For 6 selenium-doped crystals I calculated the change in volume per atom and distance to the site's neighbours with PBE+D4, using CP2K 2026.2, and the following table sets out the results.

```
crystal    crystal structure                                                             defect  change in volume (%)  mean distance to neighbours (Å)
SbSBr                   Pnma                                         Se-doped, cell of 24 atoms                   1.1                           2.7387
Si3N4                  I-43d                                         Se-doped, cell of 28 atoms                   6.0                           2.2422
AlIn2SbP2               P3m1                                         Se-doped, cell of 24 atoms                   2.1                           2.6801
Mg2AsH                P4/mmm                                         Se-doped, cell of 32 atoms                   0.7                           2.8559
CaBr2                   Pnnm                                         Se-doped, cell of 24 atoms                  -0.3                           2.9099
InAs                    Imm2  Se-doped, +3% biaxial strain in the (110) plane, cell of 32 atoms                   0.4                           2.8131
```

The change in volume per atom ranges from -0.3 % for Se-doped CaBr2 up to 6.0 % for Se-doped Si3N4. If I compare two crystals from the table, the one with the larger change in volume per atom more often than not has the smaller distance to the site's neighbours. Compare Se-doped Mg2AsH and Se-doped InAs. The change in volume per atom is 0.7 % for Se-doped Mg2AsH and 0.4 % for Se-doped InAs, the distance to the site's neighbours 2.8559 Å and 2.8131 Å. Here the crystal with the larger change in volume per atom has the larger distance to the site's neighbours, contrary to the trend.